What follows is a table of 8 crystals that contain aluminium. For each, the volume per atom and density of states near the Fermi level come from calculations with PBE, carried out in VASP.

| crystal | structure | volume per atom (Å³) | DOS within 0.2 eV of the Fermi level (states/eV per atom) |
|---|---|---|---|
| Mn2AlGa2 | Cmmm | 14.338 | 0.626 |
| TiAl3Co4 | Im-3m | 11.964 | 0.542 |
| MgMn2Al4Ni | Pmmm | 14.076 | 0.476 |
| AlAg | P4/mmm | 17.075 | 0.390 |
| AlAu | CsCl type | 16.648 | 0.383 |
| AlAuSeS | R3m | 18.897 | 0.214 |
| AlPt | P2_13 | 14.842 | 0.180 |
| AlP | P6_3/mmc | 19.872 | 0.143 |

No crystal here exceeds AlP in volume per atom, which reaches 19.872 Å³, and none falls below TiAl3Co4, at 11.964 Å³. The volume per atom and the density of states near the Fermi level are broadly linked in an inverse way, in that crystals with a larger volume per atom mostly show a lower density of states near the Fermi level. The tendency does not hold everywhere. Compared with AlPt, AlAg has a larger volume per atom (17.075 Å³ against 14.842 Å³) but a higher density of states near the Fermi level (0.390 states/eV per atom against 0.180 states/eV per atom).